The following values of elastic constant C13 and Poisson's ratio were calculated for 12 crystals of space group P6/mmm with SevenNet-0, using SevenNet 0.13.0.

| crystal | C13 (GPa) | Poisson's ratio |
|---|---|---|
| TiB2 | 151.22 | 0.27 |
| MgB2 | 50.60 | 0.29 |
| Mn3CdGe2 | 68.47 | 0.29 |
| CdFe | 7.14 | 0.31 |
| YbPd5 | 90.11 | 0.35 |
| TaB2 | 202.15 | 0.36 |
| TaCo6Ge6 | 145.50 | 0.39 |
| RbSrAu10 | 72.07 | 0.40 |
| SrPt6B2 | 105.52 | 0.40 |
| MoB2 | 230.41 | 0.44 |
| BaGa5 | 30.65 | 0.46 |
| InBi2 | 31.08 | 0.46 |

Sorting by the Poisson's ratio does not bring the elastic constant C13 into any recognizable order.